### Data set on crystals that contain selenium: densities of states near the Fermi level

For 12 crystals that contain selenium, the densities of states near the Fermi level were computed with PBE using CP2K, and the results are collected in the following table. All structures were relaxed beforehand with PBE+D3(BJ), and these geometries were kept for the present calculations. No calculation is involved in the mean atomic mass, which is determined by the formula.

```
crystal	structure	mean atomic mass (u)	DOS within 0.2 eV of the Fermi level (states/eV per atom)
ZrHf2Te2Se4	C2/m	113.3	0.162
GeSeS	P-3m1	61.2	0.198
TiMoTeSe3	P3m1	84.7	0.308
TaSnSe4	P-3m1	102.6	0.340
VTeSe	R3m	85.8	0.344
VSnSe2S2	P3m1	65.3	0.397
TaWSe2S2	P-6m2	97.8	0.436
PtMoTe2Se2	P3m1	117.4	0.467
NbPt2Te5Se	P3m1	133.3	0.540
Re2SeS3	P3m1	91.3	0.771
NbSe2	R3m	83.6	0.863
NbTeSe	P6_3mc	99.8	0.984
```

The densities of states near the Fermi level range from 0.162 states/eV per atom for ZrHf2Te2Se4 to 0.984 states/eV per atom for NbTeSe. No clear relation between density of states near the Fermi level and mean atomic mass is apparent in this table. For the subset of 3 crystals that contain niobium, the average density of states near the Fermi level amounts to 0.796 states/eV per atom, whereas the other crystals average 0.380 states/eV per atom. Whether each of these crystals can be synthesised is not established by such calculations. Some are known only as hypothetical structures.